### Crystals of space group Pm compared by band gap and effective hole mass

Here we collect calculated band gap and effective hole mass for 8 crystals of space group Pm. The calculations used rev-vdW-DF2 and were run in Quantum ESPRESSO.

| crystal | band gap (eV) | hole mass (mₑ) |
|---|---|---|
| CrMo3O12 | 1.088 | 1.8 |
| WMo3O12 | 1.351 | 1.7 |
| WMo3Te6Se2 | 0.679 | 1.3 |
| W2Mo2TeSe7 | 0.843 | 1.0 |
| HfPtSe2S2 | 0.498 | 0.8 |
| Ge3SnTe2S2 | 0.517 | 0.7 |
| Mg2CdSnO4 | 0.558 | 0.6 |
| Ge5Sn3Se5S3 | 0.661 | 0.4 |

Crystals with a larger band gap mostly have a larger effective hole mass as well, though this is a tendency and not a strict rule. Ge5Sn3Se5S3 and HfPtSe2S2 go against this trend. Ge5Sn3Se5S3 has the larger band gap of the two (0.661 eV against 0.498 eV), yet its effective hole mass (0.4 mₑ) is smaller than that of HfPtSe2S2 (0.8 mₑ). The mean band gap is 0.990 eV for the 4 crystals that contain molybdenum and 0.558 eV for all others. Looking at the band gap column, the largest value is 1.351 eV for WMo3O12 and the smallest is 0.498 eV for HfPtSe2S2.

A word of caution: calculations like these cannot show whether all of these crystals can be made, and a few of them exist only on paper.